### Formation energies in a set of crystals that contain platinum

For 10 crystals that contain platinum the calculated formation energies are given below. The calculations used r2SCAN and were run in GPAW. The mean atomic mass is fixed by the formula and is not an output of the calculations.

```
crystal,structure,formation energy (eV/atom),mean atomic mass (u)
Sr2Pd3Pt,R-3m,-0.74,115
Ni2PtRuSi4,Pm,-0.55,66
PdPtSiGe,Pc,-0.51,101
CoNi6PtSi8,Pm,-0.49,52
V3Pt,Pm-3n,-0.46,87
PdPt3SiGe3,I4mm,-0.42,117
PdPtS4,Pca2_1,-0.20,72
AlPtMo6,P-4m2,-0.17,100
NaAgPtH4,I-4m2,-0.17,47
Fe6NiPt,P-6m2,-0.02,74
```

Of all entries, Fe6NiPt shows the highest formation energy (-0.02 eV/atom) and Sr2Pd3Pt the lowest (-0.74 eV/atom). Formation energy and mean atomic mass do not appear to be connected in any clear way here. Averaged over the 4 crystals that contain silicon, the formation energy is -0.49 eV/atom. For the rest it is -0.29 eV/atom.